In this table you will find 7 crystals that contain aluminium. I computed their volumes per atom with GFN1-xTB, running tblite 0.8.0. The mean atomic mass is taken from the formula, so it is not a calculated result like the rest of the table.

| crystal | structure | volume per atom (Å³) | mean atomic mass (u) |
|---|---|---|---|
| Al2Ga2SbAs3 | C2 | 23.87 | 67 |
| Al2In2AsP3 | Pmm2 | 23.71 | 56 |
| AlInP2 | Pmn2_1 | 23.66 | 51 |
| AlGa3SbP3 | Pmm2 | 23.40 | 56 |
| Al3InSbAsP2 | Pmm2 | 23.22 | 57 |
| Al3Ga2In2P7 | I-4m2 | 22.85 | 48 |
| Al3InP4 | Pmm2 | 22.66 | 40 |

At one end of the range in volume per atom stands Al2Ga2SbAs3 with 23.87 Å³, at the other Al3InP4 with 22.66 Å³. Where the volume per atom is larger, the mean atomic mass is mostly higher as well.

Compare AlInP2 and Al3InSbAsP2. The volume per atom is 23.66 Å³ for AlInP2 and 23.22 Å³ for Al3InSbAsP2, the mean atomic mass 51 u and 57 u. Here the crystal with the larger volume per atom has the lower mean atomic mass, contrary to the trend. Among the 3 crystals that contain arsenic, the volume per atom averages 23.60 Å³. Among the others it averages 23.14 Å³.